## Calculated ionisation energy, electron affinity and band gap for films that contain nitrogen

The rows hold 9 films that contain nitrogen. Their ionisation energy, electron affinity and band gap are calculated values, obtained with revPBE in GPAW. All crystal structures had been relaxed with PBE before these calculations.

| crystal | crystal structure | film | ionisation energy (eV) | electron affinity (eV) | band gap (eV) |
|---|---|---|---|---|---|
| MgSiN2(100) | Pna2_1 | 13.3 Å | 4.648 | 2.388 | 2.26 |
| AlGa2N3(010) | Imm2 | 14.3 Å | 5.719 | 3.659 | 2.06 |
| Ga4AsP2N(100) | – | 8 Å, N at the surface | 5.299 | 3.890 | 1.41 |
| BN(11-20) | wurtzite | 3.8 Å | 6.078 | 3.852 | 2.23 |
| Si3N4(0001) | P6_3/m | 4.4 Å | 5.579 | 4.339 | 1.24 |
| AlGa2P2N(100) | Imm2 | 3.6 Å | 5.127 | 3.941 | 1.19 |
| GaInAsN(11-20) | P3m1 | 5.6 Å | 4.631 | 4.338 | 0.29 |
| AlGaAsN(11-20) | R3m | 3.5 Å | 5.223 | 2.996 | 2.23 |
| ZnGeN2(010) | Pna2_1 | 9.7 Å | 5.910 | 4.337 | 1.57 |

Sort the rows by electron affinity, and the band gap mostly falls. BN(11-20) breaks the tendency. With 3.852 eV, its electron affinity is larger than the 3.659 eV of AlGa2N3(010). Its band gap of 2.23 eV is larger than the 2.06 eV of AlGa2N3(010).